The table lists band gap and longitudinal speed of sound for 10 crystals of space group P3m1 that contain sulfur, calculated at the r2SCAN level with VASP.

```
crystal    band gap (eV)  longitudinal speed of sound (km/s)
Mg4TeS3              1.9                                5.40
AlAgS2               2.3                                5.40
Be3HgSeS3            0.6                                5.32
Mg3HgSeS3            1.3                                4.60
Cd4TeS3              0.3                                3.88
Cd2HgS3              0.7                                3.81
Cd2HgSeS2            0.4                                3.64
MgHg2Te2S            0.0                                3.11
CdHg2Te2S            0.0                                2.99
Hg2TeS               0.0                                2.85
```

The band gap tends to follow the longitudinal speed of sound: a higher longitudinal speed of sound usually comes with a larger band gap. The tendency does not hold for Be3HgSeS3 and Mg3HgSeS3. With a higher longitudinal speed of sound (5.32 km/s against 4.60 km/s), Be3HgSeS3 still has a smaller band gap (0.6 eV against 1.3 eV). Averaged over the 7 crystals that contain mercury, the band gap is 0.4 eV, compared with 1.5 eV for the rest.